## Crystals of three elements: Debye temperature, longitudinal speed of sound and shear modulus

Below are Debye temperature, longitudinal speed of sound and shear modulus of 14 crystals of three elements, calculated with PET-OMat-S using UPET.

```
crystal	elastic Debye temperature (K)	longitudinal speed of sound (km/s)	shear modulus (GPa)
Na3BSe3 (C2/c)	212	3.1	10.7
InPdSn (P3m1)	193	3.3	22.4
AgGaS2 (P-4m2)	266	4.5	22.7
TiCu2Ag (I-4m2)	270	4.5	31.0
Ni3AgN (Pm-3m)	400	5.5	63.2
Ta3WMo3 (R3m)	314	4.9	82.7
NiIrSi2 (Pmn2_1)	415	5.6	83.1
Re2SiGe (P2_1)	349	5.0	88.2
Ta2NbGe6 (C222)	395	5.2	92.2
Ga6PN5 (P31m)	574	6.9	92.3
ZnMo3N (Pm-3m)	480	6.5	105.9
Ru2W3Si10 (C2/m)	526	6.5	122.1
Zr2Hf3C5 (C2/m)	564	6.6	162.3
VCr3C4 (Pmmm)	876	9.2	182.8
```

Where the Debye temperature is higher, the longitudinal speed of sound is mostly higher as well. Na3BSe3 breaks the pattern relative to InPdSn, with a higher Debye temperature (212 K vs 193 K) but a lower longitudinal speed of sound (3.1 km/s vs 3.3 km/s). VCr3C4 tops the table in Debye temperature with 876 K, while InPdSn sits at the bottom with 193 K.